Comparing density and mean nearest-neighbour distance across crystals that contain mercury

Here we look at 15 crystals that contain mercury. Their density and mean nearest-neighbour distance were calculated with PET-MAD-S 1.6, using UPET, and are given in the table. The mean atomic mass in the table is not a calculated result, since it follows directly from the formula.

```
crystal	density (g/cm³)	mean atomic mass (u)	mean nearest-neighbour distance (Å)
CdHgPF (P-6m2)	7.1	90.74	2.489
MgCdHg2S4 (Pmm2)	5.5	83.27	2.506
MgIn4HgS8 (F-43m)	4.9	67.19	2.544
Zn2Cd2HgSe5 (P3m1)	6.0	95.10	2.552
Zn2HgTe2S (P3m1)	6.2	103.10	2.576
Hg2TeS (R3m)	7.6	140.21	2.638
Cu2HgPbTe4 (I-42m)	6.9	130.66	2.662
Zn3HgTe4 (Cm)	6.2	113.39	2.669
CdHgTeSe (R3m)	6.7	129.89	2.724
Hg7Te5SeS (Cm)	7.7	153.80	2.733
ZnCdHgTe3 (Imm2)	6.4	126.86	2.749
Hg3Se2S (P-3m1)	9.5	131.96	2.833
HgTe (zinc blende)	7.7	164.09	2.849
HgSn2Pb2Te5 (P4mm)	7.7	149.04	3.050
CaHg (CsCl type)	7.5	120.33	3.256
```

The highest density we found belongs to Hg3Se2S, at 9.5 g/cm³. The lowest belongs to MgIn4HgS8, at 4.9 g/cm³. In general, the density and the mean atomic mass go up together, although not in every case.

CdHgPF and Zn3HgTe4 depart from this pattern. The density is higher for CdHgPF (7.1 g/cm³) than for Zn3HgTe4 (6.2 g/cm³), yet the mean atomic mass of CdHgPF, at 90.74 u, is lower than the 113.39 u found for Zn3HgTe4. Although Zn3HgTe4 has the heavier atoms, they are spread over more volume, 30.2 Å³ versus 21.2 Å³ for CdHgPF. That is why Zn3HgTe4 is the less dense of the two.